Crystals of space group R-3m: density of states near the Fermi level, volume per atom and formation energy

Given: the density of states near the Fermi level, volume per atom and formation energy of 7 crystals of space group R-3m, as calculated with PBE in VASP 6.6.1. The formula alone fixes the mean atomic mass, so it is not a result of the calculations.

| crystal | mean atomic mass (u) | DOS within 0.2 eV of the Fermi level (states/eV per atom) | volume per atom (Å³) | formation energy (eV/atom) |
|---|---|---|---|---|
| TiCo2RuSi4 | 47.39 | 0.5 | 12.698 | -0.49 |
| FeNiSi4 | 37.81 | 0.4 | 13.073 | -0.37 |
| Ta4VC5 | 83.48 | 0.4 | 10.819 | -0.60 |
| Cu5Pt2 | 101.13 | 0.4 | 13.296 | -0.08 |
| Zr4HfN5 | 61.34 | 0.4 | 12.045 | -1.76 |
| Zr5CN4 | 52.42 | 0.3 | 12.337 | -1.61 |
| AgAuHg6 | 188.55 | 0.3 | 25.668 | 0.09 |

Of these, AgAuHg6 has the largest volume per atom (25.668 Å³) and Ta4VC5 the smallest volume per atom (10.819 Å³). As a tendency, the volume per atom is larger where the formation energy is higher. Ta4VC5 and Zr4HfN5 go against it. Although the formation energy of Ta4VC5 (-0.60 eV/atom) is higher than that of Zr4HfN5 (-1.76 eV/atom), its volume per atom (10.819 Å³) is smaller than the 12.045 Å³ of Zr4HfN5.